The table lists the effective hole mass, minimum direct gap and effective electron mass of 11 crystals of three elements, calculated with PBEsol in VASP. Before these calculations, all structures had been relaxed with LDA. No calculation is needed for the mean atomic mass, which follows from the formula.

```
crystal   structure  hole mass (mₑ)  mean atomic mass (u)  minimum direct gap (eV)  electron mass (mₑ)
Al2GaP3        P3m1            0.29                    36                      2.1                0.33
Al2AsP          R3m            0.29                    40                      2.1                0.31
SiSn3C4       P-43m            0.50                    54                      1.8                0.46
RbNa5S6        Amm2            1.28                    33                      1.7                0.34
Nb3Al3N8        P-6            1.31                    34                      1.4                0.83
Ga4AsP3        Amm2            0.19                    56                      1.3                0.33
Al4AsP3        Amm2            0.31                    34                      1.3                0.30
SrAu2S4      I4_1/a            1.63                    87                      1.0                0.99
Al2SbAs         R3m            0.21                    63                      0.6                0.11
SrAu2Se4     I4_1/a            1.16                   114                      0.5                0.63
In4SeS5          C2            0.65                    70                      0.5                0.07
```

The largest effective hole mass in the table belongs to SrAu2S4, at 1.63 mₑ, and the smallest to Ga4AsP3, at 0.19 mₑ. The effective hole mass and the effective electron mass tend to rise together: a larger effective hole mass usually goes with a larger effective electron mass. Compare In4SeS5 and Ga4AsP3: the effective hole mass is 0.65 mₑ for In4SeS5 and 0.19 mₑ for Ga4AsP3, while the effective electron mass is 0.07 mₑ and 0.33 mₑ. So the crystal with the larger effective hole mass here has the smaller effective electron mass. Of the crystals, 4 contain arsenic. Their mean effective hole mass is 0.25 mₑ, compared with 0.97 mₑ for the remainder.